Computed Poisson's ratio and mean nearest-neighbour distance, crystals that contain mercury

The table below lists the Poisson's ratio and mean nearest-neighbour distance of 10 crystals that contain mercury, which I calculated with Stillinger-Weber in LAMMPS.

```
crystal,structure,Poisson's ratio,mean nearest-neighbour distance (Å)
Zn3HgSe2S2,P3m1,0.321,2.424
Zn3Hg5Se4S4,Cm,0.334,2.486
Zn2Cd3Hg3Se8,Cmm2,0.301,2.537
Cd2HgSeS2,P3m1,0.268,2.543
Zn3HgTe2Se2,Cm,0.326,2.550
Cd3HgTeSe3,P3m1,0.287,2.641
CdHgTeSe,I-4m2,0.313,2.683
Cd2HgTe2Se,P3m1,0.306,2.706
ZnCd2HgTe4,Pm,0.318,2.724
ZnCd4HgTe6,Pm,0.311,2.747
```

In this set, knowing the mean nearest-neighbour distance of a crystal tells me little about its Poisson's ratio. Zn3Hg5Se4S4 has the highest Poisson's ratio in the table, 0.334, and Cd2HgSeS2 has the lowest Poisson's ratio, 0.268.